**Point defects in crystals that contain molybdenum: defect formation energy and maximum shift of a host atom**

Below are the defect formation energy and maximum shift of a host atom of 12 point defects in crystals that contain molybdenum, all computed with optB88-vdW using CP2K.

```
crystal     crystal structure                                                                                defect  defect formation energy (eV)  max. shift of a host atom (Å)
NbW2MoSe8               P-6m2                                                    Mo-on-W antisite, cell of 36 atoms                          -0.4                           0.01
TaReMo2S8                Pmm2                                     Ta-on-Mo antisite (site 2 of 2), cell of 24 atoms                          -0.7                           0.02
TaMoSe2S2               P-6m2                                                          Mo vacancy, cell of 23 atoms                           4.7                           0.02
WMoTeS3                  P3m1                                                    S-on-Te antisite, cell of 24 atoms                          -2.0                           0.05
ReMo3S8                  Pmm2                                            Mo vacancy (site 3 of 3), cell of 23 atoms                           6.3                           0.06
TaWMoS6                     –                             S vacancy (next to 1 Ta and 2 W), sheet, cell of 26 atoms                           3.5                           0.07
Ta2WMoS8                 Pmm2                                            Ta vacancy (site 2 of 2), cell of 23 atoms                           6.5                           0.07
WMoSe4                  P-6m2  Se vacancy (next to 3 W), −1.6% biaxial strain in the (0001) plane, cell of 23 atoms                           2.5                           0.11
VReMo2S8                 Pmm2                                            Mo vacancy (site 2 of 2), cell of 23 atoms                           5.3                           0.14
ZrMoS4                  P-6m2                                                    S-on-Mo antisite, cell of 24 atoms                           4.6                           0.15
W3MoTe3Se5               P3m1                                            Te vacancy (site 1 of 3), cell of 35 atoms                           1.9                           0.27
WMoTe4                  P-6m2                                            Te vacancy (next to 3 W), cell of 23 atoms                           2.9                           0.30
```

The Te vacancy in WMoTe4 has the largest maximum shift of a host atom in the table, 0.30 Å, and the Mo-on-W antisite in NbW2MoSe8 the smallest maximum shift of a host atom, 0.01 Å. There is no clear link between defect formation energy and maximum shift of a host atom here. The 3 crystals that contain tellurium have a mean maximum shift of a host atom of 0.21 Å, the others one of 0.07 Å.

All defects are neutral. Their energies refer to atoms exchanged with the pure elements.